Crystals that contain oxygen: band gap, formation energy and volume per atom

None of the numbers in this table were measured. They are the band gap, formation energy and volume per atom of 11 crystals that contain oxygen, computed with r2SCAN in the unnamed plane-wave code.

\begin{tabular}{lrrrr}
\hline
crystal & structure & band gap (eV) & formation energy (eV/atom) & volume per atom (Å³) \\
\hline
Ba2LaTaO6 & P4/mmm & 0.0 & -3.094 & 16.7 \\
HfNbO4 & R-3m & 0.0 & -3.102 & 10.5 \\
Na2V2S3O3 & R3m & 0.0 & -1.535 & 14.6 \\
Zn3Ge2As2O2 & I4/mmm & 0.0 & -0.333 & 15.7 \\
ZrHfZn2O6 & Fm-3m & 0.0 & -2.103 & 13.4 \\
Nb2VWO8 & Cmm2 & 0.0 & -2.624 & 11.2 \\
SeO3 & R-3c & 1.2 & -0.185 & 9.5 \\
LiCuO & I4/mmm & 1.5 & -1.304 & 11.2 \\
HfSiGe2O8 & Pm & 2.5 & -2.471 & 9.7 \\
Mg4Zn3O7 & R-3m & 2.7 & -2.354 & 9.5 \\
CO2 & P6\_422 & 7.1 & -0.654 & 8.0 \\
\hline
\end{tabular}

As a rule of thumb, the band gap runs against the volume per atom here. A crystal whose volume per atom is larger mostly has a band gap that is smaller. The tendency does not hold everywhere. Compared with HfNbO4, LiCuO has a larger volume per atom (11.2 Å³ against 10.5 Å³) but a larger band gap (1.5 eV against 0.0 eV). The largest volume per atom belongs to Ba2LaTaO6 (16.7 Å³), while CO2 has the smallest (8.0 Å³).